**Calculated elastic constant C13, longitudinal speed of sound and volume per atom for crystals of space group R3 that contain oxygen**

The table lists the elastic constant C13, longitudinal speed of sound and volume per atom of 9 crystals of space group R3 that contain oxygen, calculated with PET-OMat-S+D3(BJ) in UPET 0.3.1.

\begin{tabular}{lrrr}
\hline
crystal & C13 (GPa) & longitudinal speed of sound (km/s) & volume per atom (Å³) \\
\hline
Li2ZrSeO6 & 99 & 7.5 & 9.98 \\
Li2TiWO6 & 80 & 6.4 & 10.06 \\
Li2TaSbO6 & 100 & 6.7 & 10.47 \\
Li7VO6 & 67 & 8.2 & 8.44 \\
Li2WSnO6 & 94 & 6.2 & 10.60 \\
Li2ZrSO6 & 118 & 8.3 & 9.20 \\
BaHfFe2O6 & 67 & 5.5 & 12.60 \\
Li2ZrWO6 & 85 & 6.2 & 10.82 \\
LaFe2BiO6 & 71 & 5.5 & 12.40 \\
\hline
\end{tabular}

In most pairs of crystals, the one with the larger volume per atom has the lower longitudinal speed of sound. Compare Li2TaSbO6 with Li2TiWO6: Li2TaSbO6 has the larger volume per atom (10.47 Å³ versus 10.06 Å³) but the higher longitudinal speed of sound (6.7 km/s versus 6.4 km/s).